**Calculated bulk modulus and band gap of crystals of space group P-43m that contain tin**

Each row of the table is one of 8 crystals of space group P-43m that contain tin. The columns give the bulk modulus and band gap. All entries were obtained with PBEsol in the unnamed code.

```
crystal      bulk modulus (GPa)  band gap (eV)
Sc4Au4Ge3Sn               106.3          0.256
SiGe4Sn3                   57.7          0.000
Si3Ge4Sn                   71.8          0.200
GeSn4C3                   101.0          0.000
SnC7                      283.3          1.317
In7Au4Sn                   70.6          0.000
Sc4Au4GeSn3               102.8          0.176
Sn5C3                      89.6          0.000
```

SnC7 has the highest bulk modulus of the table, 283.3 GPa. SiGe4Sn3 has the lowest, 57.7 GPa. Where the band gap is larger, the bulk modulus is mostly higher too. Compare Si3Ge4Sn with GeSn4C3. Si3Ge4Sn has the larger band gap of the two, 0.200 eV against 0.000 eV. Its bulk modulus is still lower, 71.8 GPa against 101.0 GPa. This pair is an exception.